This table records the volume per atom and density calculated for 9 crystals of space group P4/mmm. VASP was used with r2SCAN throughout. Unlike the other columns, the mean atomic mass followed directly from the chemical formula.

| crystal | volume per atom (Å³) | mean atomic mass (u) | density (g/cm³) |
|---|---|---|---|
| Cs2SnPbBr6 | 40.81 | 107.1 | 4.36 |
| Nb4WMo3 | 16.72 | 105.4 | 10.47 |
| AlPbAsSe | 23.89 | 97.0 | 6.74 |
| CdHgO2 | 13.86 | 86.2 | 10.33 |
| Ta3Si5 | 14.93 | 85.4 | 9.50 |
| VWC2 | 9.77 | 64.7 | 11.00 |
| TiNb3CN3 | 10.59 | 47.6 | 7.46 |
| YSc2InN4 | 12.66 | 43.7 | 5.73 |
| BaSc2ZrO6 | 12.98 | 41.4 | 5.30 |

Where the mean atomic mass was higher, the volume per atom was usually larger too. One counterexample was VWC2, whose mean atomic mass of 64.7 u was higher than that of BaSc2ZrO6, at 41.4 u. Its volume per atom, 9.77 Å³, was nevertheless smaller than the 12.98 Å³ found for BaSc2ZrO6. The largest volume per atom in the table, 40.81 Å³, was found for Cs2SnPbBr6. The smallest, 9.77 Å³, was found for VWC2.